# Computed substitution energy and density of states near the Fermi level for point defects in crystals that contain germanium

For 15 point defects in crystals that contain germanium, the table gives the substitution energy and density of states near the Fermi level. The calculations used PBEsol as implemented in VASP.

```
crystal       crystal structure                                                             defect  substitution energy (eV)  DOS within 0.4 eV of the Fermi level (states/eV per atom)
Si3Ge2SnC2                 Pmm2  Sb-doped, +3% biaxial strain in the (001) plane, cell of 32 atoms                     0.084                                                      0.227
CdCuGe                     Ima2                                         Bi-doped, cell of 24 atoms                     0.203                                                      0.351
GeSb2Te4                   R-3m                                         In-doped, cell of 28 atoms                    -0.473                                                      0.447
Ti8Si7Ge                   Pmmm                                         Ga-doped, cell of 32 atoms                     0.228                                                      0.595
Si3GeC                       Cm                                          B-doped, cell of 30 atoms                    -0.735                                                      0.093
SnGeSiC                    P3m1                                         As-doped, cell of 36 atoms                     1.485                                                      0.142
GeSn                       R-3m                                         Mn-doped, cell of 28 atoms                     1.007                                                      0.200
WSiGe                      I4mm                                         Al-doped, cell of 27 atoms                     0.039                                                      0.214
Ge3Sn                      P3m1                                         Bi-doped, cell of 36 atoms                     0.935                                                      0.170
CaPd2Ge2                 I4/mmm                                         Sr-doped, cell of 25 atoms                     0.058                                                      0.521
Mn2Ge                  P6_3/mmc                                         Si-doped, cell of 36 atoms                    -0.676                                                      0.964
Si5Ge2C                    Pmm2                                          P-doped, cell of 32 atoms                     0.250                                                      0.098
FeGe                      P2_13                                         Mn-doped, cell of 32 atoms                     0.023                                                      0.821
Si2GeC                   Pmn2_1                                         Ga-doped, cell of 32 atoms                    -0.354                                                      0.159
Ni4Pt4Si5Ge3                 Pm                                         Cu-doped, cell of 32 atoms                     1.208                                                      0.296
```

The highest substitution energy in the table is that of As-doped SnGeSiC, 1.485 eV. The lowest is that of B-doped Si3GeC, -0.735 eV. The substitution energy shows no clear trend with the density of states near the Fermi level. For the 4 crystals that contain tin, the mean substitution energy is 0.878 eV, against -0.021 eV for the rest.

The defects are neutral. Their energies are for atoms exchanged with the pure elements.